For 7 crystals that contain tin, the minimum direct gaps were computed with optB88-vdW using CP2K, and the results are given in the table. The calculations start from structures previously relaxed with rev-vdW-DF2. Values of the mean atomic mass come from the chemical formula alone and are not outputs of the calculations.

\begin{tabular}{lrrr}
\hline
crystal & structure & minimum direct gap (eV) & mean atomic mass (u) \\
\hline
SnO & P4/nmm & 2.141 & 67.35 \\
Sn2SeS3 & P3m1 & 1.042 & 68.76 \\
TiSn4Se2S8 & P3m1 & 0.223 & 62.48 \\
ZrSn4Se2S8 & P3m1 & 1.017 & 65.37 \\
SnBiSbTe4 & R3m & 0.259 & 137.12 \\
Sn3SeS2 & C2/m & 0.238 & 83.20 \\
SnSe & Pnma & 0.736 & 98.84 \\
\hline
\end{tabular}

For the crystals listed, the mean atomic mass varies without any clear dependence on the minimum direct gap. The largest minimum direct gap belongs to SnO (2.141 eV), the smallest to TiSn4Se2S8 (0.223 eV).